# Ionisation energy, minimum direct gap and electron affinity of films that contain oxygen

The 11 films that contain oxygen in this table are compared by ionisation energy, minimum direct gap and electron affinity. The calculations used r2SCAN and were run in the unnamed plane-wave code. All calculations used structures previously relaxed with PBEsol.

```
crystal,crystal structure,film,ionisation energy (eV),minimum direct gap (eV),electron affinity (eV)
Ca4Bi2O(100),I4/mmm,4.7 Å,3.33,0.8,2.5
AlIn2Cu3O6(010),C2/m,4.7 Å,4.17,0.6,3.7
Cu2O(111),Pn-3m,7.3 Å,4.86,0.8,4.1
Mg3ZnO4(11-20),R-3m,6.0 Å,4.95,2.0,2.9
SrTaNO2(010),Pmc2_1,17.2 Å,5.71,2.0,3.7
Zn3CdO4(11-20),P3m1,8.2 Å,6.04,1.3,4.7
MgZn3O4(010),Cm,8.1 Å,6.05,2.2,3.9
CdSnO3(11-20),R-3,8.2 Å,7.14,1.7,5.4
Cd2H2BrClO2(11-20),P3m1,7.4 Å,7.37,3.5,3.9
Sc2Si2O7(110),C2/m,10.1 Å,7.54,4.9,2.7
SiO2(010),Pna2_1,14.1 Å,8.35,4.4,3.9
```

The ionisation energy ranges from 3.33 eV for Ca4Bi2O(100) to 8.35 eV for SiO2(010). There is a general tendency for the ionisation energy to be higher where the minimum direct gap is larger. Mg3ZnO4(11-20) and Zn3CdO4(11-20) run against this tendency. Although the minimum direct gap of Mg3ZnO4(11-20) is larger, 2.0 eV as against 1.3 eV, its ionisation energy (4.95 eV) is lower than that of Zn3CdO4(11-20) (6.04 eV).